Values of mean nearest-neighbour distance and effective electron mass in single layers that contain sulfur

All values in the table were calculated with PBE+D3(BJ) using GPAW 26.7.0. They cover the mean nearest-neighbour distance and effective electron mass of 8 single layers that contain sulfur.

```
crystal	mean nearest-neighbour distance (Å)	electron mass (mₑ)
GeS2	2.2521	0.31
As4Se3S3	2.4360	0.15
Mo2TeS3	2.4506	0.89
Hf2TiSnS8	2.4958	0.36
Ga2In4Se5S	2.5305	0.19
InS	2.5307	0.25
GeSn3Se4S4	2.5589	0.38
Sn3Se4S2	2.6454	0.34
```

In the table, GeS2 has the smallest mean nearest-neighbour distance, 2.2521 Å, and Sn3Se4S2 the largest, 2.6454 Å. No systematic dependence of the effective electron mass on the mean nearest-neighbour distance is apparent.